Computed volume per atom and density for crystals that contain zinc

The volume per atom and density given here for 19 crystals that contain zinc are results of PBE calculations run in GPAW 26.7.0.

```
crystal       structure  volume per atom (Å³)  density (g/cm³)
ZnSnO2               Pm                 15.64            5.737
ZnCdC2O6            R-3                 10.80            4.580
Zn4TeS3           P-43m                 22.31            4.515
Zn2Ga2Au           Ccc2                 18.24            8.508
Zn3Se2S          P6_3mc                 22.36            4.780
ZnSn2Te3          P-3m1                 29.52            6.428
ZnBeCdHgS4           Cm                 21.54            4.970
ZnHgTeS            P3m1                 28.07            6.295
ZnCd3Se3S            Pm                 27.04            5.155
Mg2Zn             P-62m                 19.63            3.215
Zn5CdTeS5          P3m1                 22.38            4.497
ZnCdO2           Pmc2_1                 14.41            6.045
MgZn2       cubic Laves                 16.65            5.156
ZnBeSe2             R3m                 20.43            4.720
ZnIn3Pt2            R3m                 21.40           10.346
ZnAg               R-3m                 16.31            8.819
Zn3Au        Cu3Au type                 15.48           10.541
Zn7Cu3               C2                 13.68            7.869
ZnGeSeC             R3m                 16.94            5.610
```

Within this table, the volume per atom cannot be read from the density. Density follows from two quantities, the mean atomic mass and the volume per atom. It is their ratio. For a mass in u and a volume in Å³, the factor 1.6605 converts this ratio to g/cm³. With a density of 5.155 g/cm³, ZnCd3Se3S is close to MgZn2 at 5.156 g/cm³. The volume per atom of ZnCd3Se3S, 27.04 Å³, differs clearly from the 16.65 Å³ of MgZn2.